Here 7 crystals that contain indium are set out with their elastic constant C13, volume per atom, elastic constant C12 and Poisson's ratio. None of these figures is measured: each was computed with r2SCAN+rVV10 in VASP.

```
crystal  structure  C13 (GPa)  volume per atom (Å³)  C12 (GPa)  Poisson's ratio
InSiTe3      P-31m       9.42                31.404      26.23           0.2548
InGeTe3      P-31m      10.40                32.002      25.75           0.2583
GaInN2        R-3m      98.93                10.965     159.43           0.2752
InAlSb2      P-4m2      39.69                31.887      23.01           0.2803
In3AsP2       P3m1      39.07                26.341      44.99           0.2938
InAuO2        R-3m     118.41                14.661      88.11           0.3915
InAgO2        R-3m      92.06                14.645      78.96           0.3961
```

At one end of the range of Poisson's ratios stands InAgO2, with 0.3961. At the other end is InSiTe3, with 0.2548. Crystals with a higher Poisson's ratio tend, on the whole, to have a higher elastic constant C13 as well. This does not hold for every pair. Although the Poisson's ratio of In3AsP2 (0.2938) is higher than that of GaInN2 (0.2752), the elastic constant C13 of In3AsP2 is lower: 39.07 GPa against 98.93 GPa. Although GaInN2 and InAlSb2 share practically the same Poisson's ratio (0.2752, 0.2803), their elastic constants C13 of 98.93 GPa and 39.69 GPa are clearly apart.